Minimum direct gaps of crystals that contain gallium

Calculations with HSE06 in VASP supply the minimum direct gaps of 16 crystals that contain gallium, which the following table sets side by side. Before these calculations, r2SCAN relaxes the crystal structures. Unlike the other columns, the mean atomic mass needs no calculation beyond the formula itself.

```
crystal             minimum direct gap (eV)  mean atomic mass (u)
HfGa4Si2GeO14 (Cm)                     4.79                    37
Sc3GaN4 (R-3m)                         2.72                    33
Al2GaAsP2 (P3m1)                       2.53                    43
GaIn5P6 (P3m1)                         1.27                    69
GaCuSeS (P-4)                          1.78                    61
Ga4SbAs2P (P-42m)                      0.92                    73
Ga5BN6 (R3)                            3.69                    37
GaGe2SbTe5 (Cm)                        0.64                   108
AgGaS2 (I-42d)                         2.28                    60
GaAl3N4 (Pmm2)                         3.94                    26
Al2Ga2SbP3 (Pm)                        1.28                    51
GaAlN2 (Pmc2_1)                        4.39                    31
Ga8As5P3 (P2)                          1.89                    64
GaInAs2 (R3m)                          0.48                    84
Al2Ga3P5 (Imm2)                        2.35                    42
Sc5GaN6 (P-6m2)                        2.60                    32
```

Sort the crystals by minimum direct gap, and their mean atomic masses mostly run the other way. With a minimum direct gap of 4.79 eV, HfGa4Si2GeO14 outranks Sc5GaN6 at 2.60 eV. Its mean atomic mass, however, comes out higher: 37 u for HfGa4Si2GeO14 against 32 u for Sc5GaN6.

A further counterexample comes from Ga8As5P3 and Al2Ga2SbP3. Ga8As5P3 carries the larger minimum direct gap (1.89 eV against 1.28 eV), and still its mean atomic mass comes out higher, at 64 u compared with 51 u for Al2Ga2SbP3. HfGa4Si2GeO14 has the largest minimum direct gap in the table, 4.79 eV, while GaInAs2 has the smallest, 0.48 eV. The mean minimum direct gap reaches 0.95 eV in the 3 crystals that contain antimony and 2.67 eV in the remaining crystals.